### Crystals of space group Cm that contain nitrogen: effective hole mass and band gap

Below are the effective hole mass and band gap of 8 crystals of space group Cm that contain nitrogen. All values come from LDA calculations run in CP2K. Structures used here come from an earlier relaxation with r2SCAN.

```
crystal      hole mass (mₑ)  band gap (eV)
AlGaB2N4               0.69           4.07
ScAl4Ga3N8             1.36           3.09
GaAlN2                 0.62           2.95
Ga3AlN4                0.56           2.34
Sc3Al3In2N8            0.51           1.76
AlGa6InN8              0.52           1.47
Ga3InN4                0.36           0.90
YSc4InN6               0.41           0.47
```

The effective hole mass and the band gap tend to rise together: a larger effective hole mass usually goes with a larger band gap. ScAl4Ga3N8 departs from this pattern relative to AlGaB2N4. Its effective hole mass is larger, 1.36 mₑ against 0.69 mₑ, while its band gap is smaller, 3.09 eV against 4.07 eV.

The band gaps given here come from LDA, which usually yields values below measured gaps.